**Point defects in crystals that contain oxygen and their calculated maximum atomic spin moment and maximum gap near the Fermi level**

The table below lists the maximum atomic spin moment and maximum gap near the Fermi level of 11 point defects in crystals that contain oxygen, all of which were calculated with r2SCAN+D3(BJ) in VASP. We took the crystal structures as relaxed earlier with PBEsol.

```
crystal,crystal structure,defect,max. spin moment of an atom (μB),max. gap near the Fermi level (eV)
BaO2,I4/mmm,"Na-doped, cell of 24 atoms",0.09,2.79
Ga2O3,R-3c,"Zn-doped, cell of 40 atoms",0.11,3.15
KBe2BO3F2,R32,"K vacancy, cell of 35 atoms",0.12,7.16
Li2O,R-3m,"Cd-doped, +1.6% biaxial strain in the (111) plane, cell of 24 atoms",0.17,2.76
InCuO2,R-3m,"In vacancy, cell of 27 atoms",0.33,1.05
MgGa2O4,Imma,"Mg vacancy, cell of 27 atoms",0.35,2.52
CdSeO3,Pnma,8.33% N,0.53,2.19
Al2GaInO6,Cm,"Al vacancy (4-fold site), cell of 29 atoms",0.55,2.23
Na3NO3,I4cm,8.33% F,0.56,0.83
BaSb2O6,P-31m,"Sb vacancy, cell of 26 atoms",0.63,2.04
MgZn5O6,P3m1,16.7% N,0.65,0.27
```

As the maximum gap near the Fermi level becomes larger, the maximum atomic spin moment generally becomes smaller, though a few crystals may depart from this pattern. This tendency does not hold everywhere. The Al vacancy in Al2GaInO6 has a larger maximum gap near the Fermi level than the In vacancy in InCuO2 (2.23 eV against 1.05 eV), yet its maximum atomic spin moment of 0.55 μB is larger than the 0.33 μB of the In vacancy in InCuO2.